The table below lists the density of states near the Fermi level and substitution energy of 8 potassium-doped crystals. All values were calculated with PBEsol using the unnamed code.

| crystal | crystal structure | defect | DOS within 0.4 eV of the Fermi level (states/eV per atom) | substitution energy (eV) |
|---|---|---|---|---|
| SrRuO3 | Imma | K-doped, cell of 30 atoms | 0.6 | 2.979 |
| CsAgF3 | I4/mcm | K-doped, cell of 30 atoms | 0.2 | 0.209 |
| BaSi2 | P6/mmm | K-doped, cell of 36 atoms | 0.5 | 1.642 |
| SrPt3P | P4/nmm | K-doped, cell of 30 atoms | 0.4 | 2.341 |
| CsMn2P2 | I4/mmm | K-doped, cell of 25 atoms | 0.7 | 0.202 |
| Ba3Al3Ga2 | P6_3/mmc | K-doped, cell of 32 atoms | 0.5 | 1.327 |
| Ba2SrSi6 | P-1 | K-doped, cell of 36 atoms | 0.3 | 1.524 |
| MoP | WC type | K-doped, cell of 36 atoms | 0.4 | 5.408 |

The substitution energy ranges from 0.202 eV for K-doped CsMn2P2 to 5.408 eV for K-doped MoP. For these crystals the density of states near the Fermi level does not follow the substitution energy in any clear way. These energies describe neutral defects, where any added or removed atoms are exchanged with the pure elements.